Calculated band gaps for crystals that contain oxygen

We used GPAW with revPBE to calculate the band gaps of 13 crystals that contain oxygen, and the table summarizes what came out. The crystal structures had been relaxed beforehand with PBE. The mean atomic mass is not a result of the calculations but follows directly from the formula. revPBE usually gives band gaps smaller than those measured.

\begin{tabular}{lrr}
\hline
crystal & mean atomic mass (u) & band gap (eV) \\
\hline
PbTiO3 (cubic perovskite) & 60.61 & 1.66 \\
LiMnO2 (Pmmn) & 23.47 & 1.37 \\
CaNiSO (Pmmm) & 36.71 & 0.00 \\
AlGaCu2O4 (Pnnm) & 35.97 & 1.28 \\
MgHf2ZnO6 (Pmc2\_1) & 54.27 & 3.62 \\
Ta2O5 (Pbam) & 63.13 & 2.75 \\
SiGeSn2O8 (Pmmm) & 38.84 & 1.18 \\
KSrHfBiO6 (F-43m) & 61.02 & 1.39 \\
SiGeO4 (C222\_1) & 27.45 & 4.39 \\
ZrTiO4 (P2\_12\_12) & 33.85 & 2.58 \\
CeVO4 (I4\_1/amd) & 42.51 & 0.00 \\
LaAl2BiO6 (R32) & 49.78 & 2.70 \\
NiAu2O4 (I4\_1/a) & 73.80 & 0.00 \\
\hline
\end{tabular}

We see no clear connection between the mean atomic mass and the band gap among these crystals.